# Calculated minimum direct gaps for crystals of three elements

For 17 crystals of three elements, I calculated the minimum direct gaps with PBE0@PBE in GPAW, and the results are in the table below. These calculations start from structures that had already been relaxed with PBEsol. The mean atomic mass in the table is not a calculated result. It follows directly from the formula.

| crystal | mean atomic mass (u) | minimum direct gap (eV) |
|---|---|---|
| Ge2TeSe (R-3m) | 87.96 | 0.85 |
| GaAlN2 (Pmn2_1) | 31.18 | 4.95 |
| Cd4TeS3 (Cm) | 84.18 | 1.94 |
| SnSiO4 (P6_3mc) | 35.13 | 5.69 |
| ZrGeO4 (P-4m2) | 37.98 | 3.28 |
| NaAlO2 (R-3m) | 20.49 | 7.45 |
| Hf3SiO8 (C2/m) | 57.63 | 5.38 |
| AlGaO3 (R3c) | 28.94 | 6.51 |
| Y2InN3 (I4/mmm) | 55.78 | 2.63 |
| HfSiO4 (I-4m2) | 45.10 | 6.60 |
| NaInS2 (Pna2_1) | 50.48 | 3.85 |
| Cd6Te5Se (P3m1) | 115.95 | 1.91 |
| CdZnS2 (Pm) | 60.48 | 3.17 |
| HfSiC2 (P6_3mc) | 57.65 | 2.52 |
| MgSiS3 (R-3) | 29.71 | 3.52 |
| AlIn3As4 (Pmm2) | 83.89 | 1.46 |
| BaLiH3 (cubic perovskite) | 29.46 | 4.26 |

- In terms of minimum direct gap, the range runs from 0.85 eV for Ge2TeSe up to 7.45 eV for NaAlO2.
- Where the mean atomic mass is higher, the minimum direct gap tends to be smaller.
- HfSiO4 doesn't follow this. Its mean atomic mass is higher than that of BaLiH3 (45.10 u against 29.46 u), yet its minimum direct gap, 6.60 eV, is larger than the 4.26 eV of BaLiH3.